**Table of elastic constant C13 and shear modulus for crystals that contain indium**

For 19 crystals that contain indium, the elastic constant C13 and shear modulus were calculated with PBEsol using VASP 6.6.1. The results are given in the table.

| crystal | C13 (GPa) | shear modulus (GPa) |
|---|---|---|
| RbInTe2 (I4/mcm) | 8 | 10.7 |
| GaIn2Bi3 (I-4m2) | 31 | 15.0 |
| MgGaInSe4 (R3m) | 30 | 15.9 |
| AlInHgSe4 (I-4) | 28 | 16.4 |
| In5SbP4 (R3m) | 34 | 16.6 |
| AlIn4Sb5 (R3m) | 25 | 21.3 |
| ZnGaInSe4 (I-4) | 27 | 21.8 |
| LaScIn2O6 (P-6m2) | 77 | 24.1 |
| Ga2InSb3 (I-4m2) | 36 | 25.9 |
| AlIn2Sb2P (I-4m2) | 41 | 26.4 |
| Ga5InSb6 (P3m1) | 23 | 27.6 |
| Al4InSb4P (I-4) | 43 | 29.6 |
| Al2InP3 (P3m1) | 44 | 40.3 |
| InOF (R-3m) | 137 | 45.1 |
| ScInN2 (P-6m2) | 103 | 60.9 |
| Al2GaInN4 (P-42m) | 144 | 92.8 |
| ScAl2InO6 (P-3m1) | 144 | 97.2 |
| ScInN2 (P-3m1) | 100 | 124.2 |
| Lu3InN4 (P4/mmm) | 102 | 136.0 |

The highest shear modulus in the table is found for Lu3InN4, with 136.0 GPa. The lowest shear modulus is that of RbInTe2, with 10.7 GPa. For most pairs of crystals in the table, the one with the higher elastic constant C13 also has the higher shear modulus. An exception is In5SbP4: its elastic constant C13 is higher than that of Ga5InSb6 (34 GPa against 23 GPa), yet its shear modulus is lower (16.6 GPa against 27.6 GPa). The 4 crystals that contain nitrogen have a mean shear modulus of 103.5 GPa, compared with 28.9 GPa for the others.